# Results for crystals of space group P-6m2 that contain bismuth: lattice parameter a and formation energy

For 6 crystals of space group P-6m2 that contain bismuth, the lattice parameter a and formation energy were calculated with PBE in CP2K 2026.2. The results are given in the following table. Unlike the other columns, the mean atomic mass derives from the chemical formula alone.

```
crystal     a (Å)  mean atomic mass (u)  formation energy (eV/atom)
Au2SnBi      4.57                 180.4                      −0.097
GaIr2Bi      4.03                 165.8                       0.086
GaInBi2Se6   4.53                 107.6                      −0.311
GaInBi2S6    4.32                  79.5                      −0.366
GaInBi2O6    3.73                  69.8                      −1.250
ScAlBi2O6    3.62                  58.6                      −1.988
```

In general, crystals with a higher mean atomic mass also have a larger lattice parameter a, although the relation is not strict. One exception is GaIr2Bi, compared with GaInBi2Se6. Although the mean atomic mass of GaIr2Bi is higher (165.8 u against 107.6 u), its lattice parameter a (4.03 Å) is smaller than that of GaInBi2Se6 (4.53 Å). Where only one element changes, moving down a group of the periodic table, the lattice parameter a rises at each step: GaInBi2O6 3.73 Å, GaInBi2S6 4.32 Å, GaInBi2Se6 4.53 Å. The largest lattice parameter a in the table belongs to Au2SnBi (4.57 Å). The smallest belongs to ScAlBi2O6 (3.62 Å).

Whether all of these crystals can be made is not shown by calculations of this kind. Several may exist only on paper.